Calculation setup: PBE, code CP2K 2026.2. The table gives minimum direct gap and effective electron mass for 16 crystals that contain oxygen. The input structures are PBEsol-relaxed.

```
crystal              minimum direct gap (eV)  electron mass (mₑ)
KLaHf2O6 (Amm2)                         3.88                 0.5
NbSn2SbO6 (Amm2)                        1.32                 0.4
MgCO3 (R-3c)                            5.61                 1.2
LaAl2BiO6 (Fm-3m)                       2.05                 0.2
TaSbO5 (Amm2)                           1.65                 0.5
Na2MgGeO4 (C2/m)                        2.82                 0.3
SrZr2PbO6 (I-42m)                       3.47                 0.5
Ba2TaBiO6 (Pmm2)                        2.23                 1.0
Sr2HfSnO6 (I4/m)                        4.28                 0.4
Na4TeO5 (P-1)                           2.15                 0.4
AlInCu2O4 (R-3m)                        1.44                 0.5
HfSn2Pb3O9 (P4/mmm)                     2.40                 0.3
LaScAlInO6 (I-4)                        1.98                 0.5
Ba3Zr2O7 (I4/mmm)                       3.29                 0.5
ScTaO4 (Cmc2_1)                         3.50                 2.2
LuGaO3 (R-3)                            3.94                 0.3
```

Minimum direct gap ranges from 1.32 eV for NbSn2SbO6 to 5.61 eV for MgCO3. I see no consistent connection between effective electron mass and minimum direct gap in these data. 3 of the crystals contain aluminium. Their mean minimum direct gap is 1.82 eV, compared with 3.12 eV for the rest.